## Crystals of space group I4/mmm: density of states near the Fermi level, degree of spin polarisation near the Fermi level and mean nearest-neighbour distance

The table lists density of states near the Fermi level, degree of spin polarisation near the Fermi level and mean nearest-neighbour distance for 15 crystals of space group I4/mmm. All values were calculated with PBE in VASP 6.6.1.

```
crystal    DOS within 0.2 eV of the Fermi level (states/eV per atom)  degree of spin polarisation (%)  mean nearest-neighbour distance (Å)
Nd2SbO2                                                        1.864                               91                                 2.56
SmZn2Pd2                                                       2.532                               88                                 2.68
PrNi2Sb2                                                       1.898                               76                                 2.69
TmMn2B2C                                                       1.535                               73                                 1.89
TmCo2Si2                                                       1.690                               71                                 2.41
Fe2Co3Pt2                                                      1.071                               68                                 2.56
Mn3Sn                                                          0.604                               67                                 2.70
Fe2Ni3Pt2                                                      1.245                               67                                 2.56
PrRu2Si2                                                       1.198                               59                                 2.56
Co3Cu2Pt2                                                      0.884                               59                                 2.54
FeCo2Pt2                                                       0.911                               55                                 2.51
Co3Pd2Pt2                                                      1.175                               46                                 2.58
YMnBi2                                                         0.521                               41                                 3.04
Zr2VN3                                                         0.511                               33                                 2.18
KNi2S2                                                         1.178                               12                                 2.47
```

Nd2SbO2 has the highest degree of spin polarisation near the Fermi level in the table, 91 %. KNi2S2 has the lowest, 12 %. Mostly, the density of states near the Fermi level is higher in crystals whose degree of spin polarisation near the Fermi level is higher.

The tendency does not always hold. For Mn3Sn, the degree of spin polarisation near the Fermi level is higher than for KNi2S2 (67 % against 12 %), and still its density of states near the Fermi level is lower (0.604 states/eV per atom against 1.178 states/eV per atom). The same break shows for Fe2Co3Pt2 against PrRu2Si2. With the higher degree of spin polarisation near the Fermi level, 68 % against 59 %, Fe2Co3Pt2 still has a density of states near the Fermi level that is lower, 1.071 states/eV per atom against 1.198 states/eV per atom.